**Crystals that contain tin, computed shear modulus and bulk modulus**

12 crystals that contain tin are listed below with their shear modulus and bulk modulus. All values were calculated with MACE-MPA-0 in MACE.

<table>
<tr><th>crystal</th><th>structure</th><th>shear modulus (GPa)</th><th>bulk modulus (GPa)</th></tr>
<tr><td>InSnPS6</td><td>R3</td><td>21</td><td>49</td></tr>
<tr><td>Si14Ge4SnC</td><td>P1</td><td>39</td><td>69</td></tr>
<tr><td>Ag2AuSn</td><td>Amm2</td><td>14</td><td>70</td></tr>
<tr><td>Mn3Cu3Sn2</td><td>P-6m2</td><td>37</td><td>73</td></tr>
<tr><td>YVNi2Sn2</td><td>R3m</td><td>36</td><td>92</td></tr>
<tr><td>SnC</td><td>zinc blende</td><td>48</td><td>134</td></tr>
<tr><td>Si3GeSnC5</td><td>C222_1</td><td>111</td><td>179</td></tr>
<tr><td>SiGeSn6O16</td><td>Immm</td><td>98</td><td>187</td></tr>
<tr><td>TiSnO4</td><td>Cmmm</td><td>94</td><td>187</td></tr>
<tr><td>Ti2GeSnO8</td><td>Pmmm</td><td>101</td><td>194</td></tr>
<tr><td>ZrHf2SnO8</td><td>Immm</td><td>92</td><td>196</td></tr>
<tr><td>Zn2SiSnO6</td><td>R3</td><td>97</td><td>203</td></tr>
</table>

Range of the shear modulus: from 14 GPa for Ag2AuSn to 111 GPa for Si3GeSnC5. A higher shear modulus mostly goes with a higher bulk modulus in this table. Si3GeSnC5 has a higher shear modulus than ZrHf2SnO8 (111 GPa against 92 GPa). Its bulk modulus is nevertheless lower: 179 GPa against 196 GPa. The 5 crystals that contain oxygen have a mean shear modulus of 96 GPa, the others one of 44 GPa. Whether each crystal can actually be made is not settled by these calculations. Some are known only on paper.